Crystals that contain sodium: effective electron mass and band gap

For 8 crystals that contain sodium I give here the effective electron mass and band gap. The values come from my own calculations with EV93, run in VASP. The structures used here had been relaxed beforehand with PBEsol, not with the method of the calculations themselves. Of the quantities listed, only the mean atomic mass is not a calculated value, because it is given by the formula. Not all of these crystals need be possible to make, and calculations of this kind cannot settle the question. Some exist only on paper.

| crystal | structure | electron mass (mₑ) | band gap (eV) | mean atomic mass (u) |
|---|---|---|---|---|
| NaAl2AgSe4 | I-4 | 0.2 | 2.32 | 63 |
| NaMg2AlSe4 | I-42m | 0.2 | 3.30 | 52 |
| NaAlSe2 | I-42d | 0.3 | 3.34 | 52 |
| Na3Al2AgB2S8 | C2 | 0.4 | 3.04 | 32 |
| NaAl2Ag3B2S8 | C2 | 0.4 | 2.77 | 42 |
| Na2GaH4ClO4 | P4/nmm | 0.5 | 4.92 | 18 |
| Na2InH4ClO4 | P4/nmm | 0.5 | 4.02 | 22 |
| Na2ScH4ClO4 | P4/nmm | 0.5 | 5.35 | 16 |

I see a general tendency for the mean atomic mass to be lower in crystals whose band gap is larger. The tendency does not hold for NaAlSe2 and Na3Al2AgB2S8: with 3.34 eV the band gap of NaAlSe2 is larger than the 3.04 eV of Na3Al2AgB2S8, while the mean atomic mass of NaAlSe2, 52 u, is higher than that of Na3Al2AgB2S8, 32 u. Of the crystals listed, Na2ScH4ClO4 has the largest band gap, 5.35 eV, and NaAl2AgSe4 the smallest, 2.32 eV. Among the crystals that contain chlorine, 3 in all, the band gap averages 4.76 eV. The remaining crystals average 2.95 eV.